## Films with (100) faces that contain oxygen: mean nearest-neighbour distance and surface energy

Listed here are 18 films with (100) faces that contain oxygen together with their mean nearest-neighbour distance and surface energy. The values were computed with SevenNet-0 in SevenNet 0.13.0.

```
crystal,crystal structure,film,mean nearest-neighbour distance (Å),surface energy (J/m²)
Sr2ZrTiO6(100),I4/m,8.4 Å,2.0650,0.950
CaRuO3(100),Pnma,5.5 Å,2.0004,0.951
CaCu2O3(100),Pmmn,6.1 Å,1.9263,0.594
NaNiO2(100),C2/m,10.1 Å,2.0021,1.012
KLaTi2O6(100),I-42m,11.1 Å,2.0061,0.719
Y2BiO2(100),I4/mmm,3.9 Å,2.3624,0.703
GaInO3(100),C2/m,19.4 Å,1.9259,0.373
CaZrO3(100),Pnma,11.6 Å,2.1087,1.076
In2O3(100),C2/m,11.6 Å,2.1140,0.656
HfNbO4(100),P-42_1m,9.6 Å,1.9898,0.925
TiSiO4(100),Pmn2_1,8.5 Å,1.7417,1.245
VO2(100),P4_2/mnm,6.9 Å,1.8305,0.669
AlGaWO6(100),P-42_1m,9.2 Å,1.8720,1.016
ZnSnO3(100),C2/m,19.0 Å,1.9852,0.556
LaNbSi2O8(100),I-4m2,10.4 Å,1.7376,0.348
CsO2(100),I4/mmm,4.5 Å,1.8784,0.161
GeO2(100),rutile,8.9 Å,1.8734,0.782
Zn2GaNO2(100),Cmc2_1,14.4 Å,1.9380,0.673
```

Within this set, the mean nearest-neighbour distance gives no clear indication of the surface energy.